The table below lists 9 crystals of space group P-3m1 with their degree of spin polarisation near the Fermi level, Fermi velocity, formation energy and net spin moment per atom. All of these values come from PBE calculations run in CP2K.

<table>
<tr><th>crystal</th><th>degree of spin polarisation (%)</th><th>mean Fermi velocity (×10⁵ m/s)</th><th>formation energy (eV/atom)</th><th>net moment per atom (μB)</th></tr>
<tr><td>FePt2</td><td>37</td><td>5.149</td><td>-0.196</td><td>1.24</td></tr>
<tr><td>TiCrSe2</td><td>1</td><td>2.807</td><td>-0.775</td><td>0.98</td></tr>
<tr><td>TiCrS2</td><td>9</td><td>2.891</td><td>-1.062</td><td>0.92</td></tr>
<tr><td>CrAuSe2</td><td>39</td><td>3.982</td><td>-0.224</td><td>0.78</td></tr>
<tr><td>HfCrN2</td><td>31</td><td>4.634</td><td>-1.008</td><td>0.62</td></tr>
<tr><td>NaVS2</td><td>100</td><td>0.795</td><td>-1.052</td><td>0.50</td></tr>
<tr><td>LiVS2</td><td>100</td><td>0.984</td><td>-1.127</td><td>0.50</td></tr>
<tr><td>VCuS2</td><td>97</td><td>1.281</td><td>-0.569</td><td>0.50</td></tr>
<tr><td>VMnP2</td><td>11</td><td>2.458</td><td>-0.709</td><td>0.45</td></tr>
</table>

If you sort by Fermi velocity, the net spin moment per atom tends to climb along with it. It is a tendency, not a strict rule. One pair that breaks the pattern is HfCrN2 and TiCrSe2. The Fermi velocity of HfCrN2 is 4.634 ×10⁵ m/s and that of TiCrSe2 is 2.807 ×10⁵ m/s, yet the net spin moment per atom of HfCrN2, 0.62 μB, is smaller than the 0.98 μB of TiCrSe2. If you scan the Fermi velocity column, the top value belongs to FePt2 with 5.149 ×10⁵ m/s and the bottom value to NaVS2 with 0.795 ×10⁵ m/s. The 4 crystals that contain vanadium have a mean Fermi velocity of 1.379 ×10⁵ m/s. For the rest, the mean is 3.893 ×10⁵ m/s.